For 7 crystals of two elements I calculated the minimum direct gap and effective electron mass with LDA, running the calculations in GPAW. The table lists the results. The geometries were relaxed with rev-vdW-DF2 in a separate step before I ran these calculations. Note on the mean atomic mass: it is derived from the formula, not from the calculations.

```
crystal  structure  mean atomic mass (u)  minimum direct gap (eV)  electron mass (mₑ)
SnCl2         Pnma                  63.2                     3.16                0.80
P2S3          Pnma                  31.6                     0.77                0.33
ZrS2     CdI2 type                  51.8                     1.29                0.56
GeF2          Pnma                  36.9                     4.26                0.99
HfCl4         P2/c                  64.1                     3.71                2.48
AuCl3       P2_1/c                  75.8                     0.94                1.71
BAs           P3m1                  42.9                     0.66                0.34
```

I see a tendency for crystals with a larger effective electron mass to have a larger minimum direct gap too, with some exceptions. Against this tendency, the minimum direct gap of AuCl3 (0.94 eV) is smaller than that of SnCl2 (3.16 eV), although AuCl3 has a larger effective electron mass (1.71 mₑ against 0.80 mₑ). Of all the crystals here, GeF2 has the largest minimum direct gap (4.26 eV) and BAs the smallest minimum direct gap (0.66 eV).